Using PET-MAD-S 1.6 as implemented in UPET, we obtain the Young's modulus and mean nearest-neighbour distance of 10 crystals that contain titanium, shown in the table.

```
crystal       structure  Young's modulus (GPa)  mean nearest-neighbour distance (Å)
Zr2TiZn          P4/mmm                  69.37                                 2.93
ZrTi2TaSi8         Amm2                 230.84                                 2.51
Zr3Hf2TiN6           Cm                 333.39                                 2.23
TiTaN2            P-6m2                 482.56                                 2.16
Hf4TiC5            C2/m                 417.92                                 2.27
Ti2V2Si3Ge           Pm                 219.91                                 2.45
TiP           rock salt                 187.62                                 2.50
Ti2VCN2            C2/m                 392.16                                 2.09
Zr2HfTi2NbN6       Amm2                 290.74                                 2.16
Ti2NbRu4W          Pmmm                 191.46                                 2.66
```

The largest mean nearest-neighbour distance belongs to Zr2TiZn, with 2.93 Å. At the other end, the mean nearest-neighbour distance of Ti2VCN2 is smallest, with 2.09 Å. The Young's modulus and the mean nearest-neighbour distance run in opposite directions, with a higher Young's modulus generally going with a smaller mean nearest-neighbour distance. The tendency does not hold for Hf4TiC5 and Zr2HfTi2NbN6. With a Young's modulus of 417.92 GPa, Hf4TiC5 exceeds Zr2HfTi2NbN6 (290.74 GPa) in this respect, but its mean nearest-neighbour distance of 2.27 Å is larger than that of Zr2HfTi2NbN6, which is 2.16 Å.